For this exercise we calculated the bulk modulus, density and Young's modulus of 7 crystals of space group P1 with SevenNet-l3i5, using SevenNet, and collected the results in the table. No calculation is behind the mean atomic mass. The formula of each crystal determines it.

| crystal | bulk modulus (GPa) | density (g/cm³) | Young's modulus (GPa) | mean atomic mass (u) |
|---|---|---|---|---|
| AlAgTeS | 45.9 | 4.7 | 40 | 73.63 |
| Na3LiB4O8 | 41.9 | 2.0 | 50 | 15.45 |
| CsRbLu2Se4 | 35.2 | 5.9 | 51 | 110.53 |
| SiGe3N4O2 | 92.0 | 4.1 | 152 | 33.40 |
| TaSbO5 | 175.4 | 6.4 | 191 | 54.67 |
| YSc2In2N5 | 171.3 | 6.2 | 227 | 47.85 |
| ZrHf3O8 | 190.9 | 8.8 | 233 | 62.89 |

Of the crystals in the table, ZrHf3O8 has the highest bulk modulus, 190.9 GPa, and CsRbLu2Se4 has the lowest, 35.2 GPa. Crystals with a higher bulk modulus mostly have a higher Young's modulus as well, although this is a tendency rather than a strict rule. Compare AlAgTeS with CsRbLu2Se4. Although AlAgTeS has the higher bulk modulus of the two (45.9 GPa against 35.2 GPa), its Young's modulus of 40 GPa is lower than the 51 GPa of CsRbLu2Se4.